Calculated band gap and effective electron mass for crystals that contain chlorine

Using GPAW and the PBE+D3(BJ) method, we computed the band gap and effective electron mass for 6 crystals that contain chlorine, and the table gathers them in one place. The atomic positions and cell shapes come from an earlier relaxation with PBE, a different method from the one used for the values themselves. One column is different in kind: the mean atomic mass is simply worked out from the formula of each crystal.

```
crystal    structure  band gap (eV)  mean atomic mass (u)  electron mass (mₑ)
Au2BrCl       I4_1md          2.009                   127                 0.8
Cs2PbCl6       Fm-3m          1.431                    76                 0.6
Cu2ICl        Pmc2_1          0.525                    72                 0.2
Cu3TeS3Cl        R3m          0.597                    56                 0.4
CsClO4         F-43m          5.400                    39                 0.6
CsRbCl2O6        R3m          5.481                    39                 1.6
```

The band gap ranges from 0.525 eV for Cu2ICl up to 5.481 eV for CsRbCl2O6. As a rule of thumb, the effective electron mass follows the band gap here. A crystal whose band gap is larger mostly has an effective electron mass that is larger. The tendency does not hold everywhere. Compared with Au2BrCl, CsClO4 has a larger band gap (5.400 eV against 2.009 eV) but a smaller effective electron mass (0.6 mₑ against 0.8 mₑ). If we separate the 3 crystals that contain caesium from the rest, the mean band gap comes to 4.104 eV for that group and 1.044 eV for the others. The crystals CsClO4 and CsRbCl2O6 have nearly the same band gap, 5.400 eV and 5.481 eV, yet their effective electron mass differs clearly: 0.6 mₑ against 1.6 mₑ.